**Table: band gap and volume per atom of crystals that contain copper**

The table below lists the band gap and volume per atom of 16 crystals that contain copper, all calculated with SCAN+rVV10 in VASP.

| crystal | structure | band gap (eV) | volume per atom (Å³) |
|---|---|---|---|
| HfCuN2 | P3m1 | 0.00 | 11.49 |
| CuO | P4_2/mmc | 0.00 | 10.67 |
| AlCu3 | Fm-3m | 0.00 | 11.76 |
| CuPt3 | P4/mmm | 0.00 | 13.86 |
| Cu2Si | P-62m | 0.00 | 11.81 |
| MnCu3 | Cu3Au type | 0.00 | 12.20 |
| CuAu2PS4 | I-4 | 0.56 | 18.98 |
| Cu2O | Pn-3m | 0.81 | 12.68 |
| GaCuTeS | Cc | 0.84 | 22.19 |
| Al3CuP2Se2 | P-4m2 | 1.16 | 20.80 |
| GaCuS2 | I-42d | 1.21 | 18.32 |
| MgCu2SiSe3S | Cm | 1.46 | 20.70 |
| CuAg2PS4 | I-4 | 1.56 | 19.42 |
| Al3CuAs2S2 | P-4m2 | 1.58 | 20.29 |
| Na2CuPS4 | I-4 | 2.45 | 20.25 |
| Li2CuPS4 | I-4 | 2.46 | 18.20 |

Of the crystals in the table, GaCuTeS had the largest volume per atom (22.19 Å³) and CuO the smallest volume per atom (10.67 Å³). A larger volume per atom tended to go with a larger band gap in this table. GaCuTeS and Li2CuPS4 were one exception. Although GaCuTeS had the larger volume per atom (22.19 Å³, against 18.20 Å³ for Li2CuPS4), its band gap of 0.84 eV was smaller than the 2.46 eV of Li2CuPS4.